# Point defects in crystals that contain zinc: change in volume per atom and maximum gap near the Fermi level

The table lists the change in volume per atom and maximum gap near the Fermi level of 14 point defects in crystals that contain zinc, calculated with PBE in the unnamed plane-wave code.

| crystal | crystal structure | defect | change in volume (%) | max. gap near the Fermi level (eV) |
|---|---|---|---|---|
| Mg2Zn3O5 | R3m | 20% F | 9.844 | 0.26 |
| MgZnO2 | P3m1 | Cl-doped, cell of 36 atoms | 4.454 | 1.56 |
| ZnS | P6_3mc | 6.25% In | 3.037 | 1.65 |
| ZnIn2Se4 | I-4 | 25% Hf, −1% biaxial strain in the (001) plane | 2.831 | 1.15 |
| ZnAl2Se4 | I-4 | 25% Ge | 2.649 | 0.76 |
| MgZnSe2 | P3m1 | Cl-doped, cell of 36 atoms | 1.869 | 1.50 |
| Zn3Hg2PbSe6 | Cm | Tl-doped, cell of 36 atoms | 1.347 | 0.51 |
| ZnAl6SiN8 | Pm | O-doped, cell of 32 atoms | 1.156 | 3.17 |
| ZnCd2S3 | Imm2 | As-doped, cell of 30 atoms | 0.889 | 0.97 |
| Zn2TeSe | P-4m2 | Cl-doped, cell of 32 atoms | 0.417 | 0.76 |
| Mg3ZnO4 | P2/m | Cu-doped, cell of 32 atoms | -0.099 | 1.36 |
| Zn3Cd8HgSe10S2 | P1 | As-doped, cell of 24 atoms | -0.250 | 0.42 |
| KZnF3 | cubic perovskite | Cu-doped, cell of 40 atoms | -0.265 | 2.38 |
| ZnHg2Te3 | C2 | In-doped, cell of 24 atoms | -0.667 | 0.21 |

The change in volume per atom and the maximum gap near the Fermi level appear unrelated for these crystals.